**Computed band gap and surface energy of films that contain antimony**

The table gives band gap and surface energy of 9 films that contain antimony. These are calculated values, obtained with PBE in Quantum ESPRESSO.

| crystal | crystal structure | film | band gap (eV) | surface energy (J/m²) |
|---|---|---|---|---|
| PdSb2(001) | Pa-3 | 6.6 Å | 0.00 | 0.57 |
| CrSb(11-20) | NiAs type | 6.0 Å | 0.00 | 1.07 |
| PtSb2(001) | Pa-3 | 9.8 Å | 0.00 | 0.70 |
| SrCd2Sb2(11-20) | P-3m1 | 4.8 Å | 1.29 | 0.39 |
| MnNiSb(110) | half-Heusler | 4.2 Å | 0.00 | 1.16 |
| Sb2Te2S(010) | C2/m | 4.1 Å | 1.49 | 0.09 |
| AlNi2Sb(100) | Pmn2_1 | 3.9 Å | 0.00 | 1.21 |
| NiSb2(010) | Pnnm | 15.9 Å | 0.00 | 0.75 |
| Ga2InSb2P(11-20) | P3m1 | 6.5 Å | 0.45 | 0.36 |

Sorting by band gap roughly reverses the order by surface energy. A larger band gap mostly means a lower surface energy. The trend fails for SrCd2Sb2(11-20) and Ga2InSb2P(11-20). Of the two, SrCd2Sb2(11-20) has the larger band gap, at 1.29 eV against 0.45 eV. Yet its surface energy of 0.39 J/m² is higher than the 0.36 J/m² of Ga2InSb2P(11-20). For crystals that contain nickel (3 of them), the average surface energy is 1.04 J/m². For the others it is 0.53 J/m². The surface energy of AlNi2Sb(100) is the highest in the set (1.21 J/m²). The surface energy of Sb2Te2S(010) is the lowest (0.09 J/m²).